### Films with (001) faces compared by ionisation energy, electron affinity and minimum direct gap

Collected below are 7 films with (001) faces and their ionisation energy, electron affinity and minimum direct gap, each value the result of a PBEsol calculation in GPAW.

```
crystal,crystal structure,film,ionisation energy (eV),electron affinity (eV),minimum direct gap (eV)
PbSe(001),rock salt,15.2 Å,4.42,3.875,0.54
SiGe(001),Pmma,"5.5 Å, H-capped",5.21,3.414,1.79
Hf3Se2O4(001),–,"8 Å, Se at the surface",5.81,4.904,1.19
GeO2(001),rutile,11.6 Å,6.91,6.258,0.65
Si(001),diamond,"10.9 Å, H-capped",4.99,3.906,1.08
TiO2(001),Pnma,13.5 Å,6.65,3.991,2.77
Ge(001),diamond,"15.6 Å, H-capped",4.49,3.791,0.70
```

Where the ionisation energy is higher, the electron affinity is mostly larger too. SiGe(001) and PbSe(001) go against this tendency. SiGe(001) has the higher ionisation energy (5.21 eV against 4.42 eV), yet its electron affinity is smaller than that of PbSe(001): 3.414 eV compared with 3.875 eV. Split the table in two. The 3 crystals that contain oxygen average 6.46 eV in ionisation energy, the remainder 4.78 eV. Looking at ionisation energy alone, GeO2(001) leads with 6.91 eV, and PbSe(001) trails with 4.42 eV.